## Band gaps across crystals of three elements

For 12 crystals of three elements we have calculated the band gaps with WC, using FLEUR, and the results are collected in the following table. Before these calculations were made, the crystal structures had been relaxed with a different method, HSE06. The column for the mean atomic mass requires no calculation, as it is given by the formula of each crystal.

| crystal | structure | mean atomic mass (u) | band gap (eV) |
|---|---|---|---|
| ScAlO3 | R-3c | 24.0 | 3.992 |
| MgTiO3 | R-3 | 24.0 | 3.655 |
| Ca2GeO4 | I4/mmm | 31.0 | 3.271 |
| ZrTiO4 | Pmmm | 33.8 | 1.937 |
| LaAlO3 | R-3c | 42.8 | 3.926 |
| AgNbO3 | P4mm | 49.8 | 1.476 |
| YInO3 | R3c | 50.3 | 2.669 |
| BiVO4 | I4_1/amd | 54.0 | 2.656 |
| CuInS2 | I-42d | 60.6 | 0.000 |
| Sn2Bi2O7 | Fd-3m | 69.8 | 2.648 |
| SnPbO3 | I4/mcm | 74.8 | 1.694 |
| HgPbS2 | P-4m2 | 118.0 | 0.462 |

The band gap is largest for ScAlO3, where it reaches 3.992 eV, and smallest for CuInS2, where it comes to 0.000 eV. The table suggests that the band gap generally runs against the mean atomic mass: crystals whose mean atomic mass is higher mostly have a band gap that is smaller. YInO3 is one case that doesn't fit. Its mean atomic mass of 50.3 u is higher than the 33.8 u of ZrTiO4. Its band gap of 2.669 eV is larger than the 1.937 eV of ZrTiO4.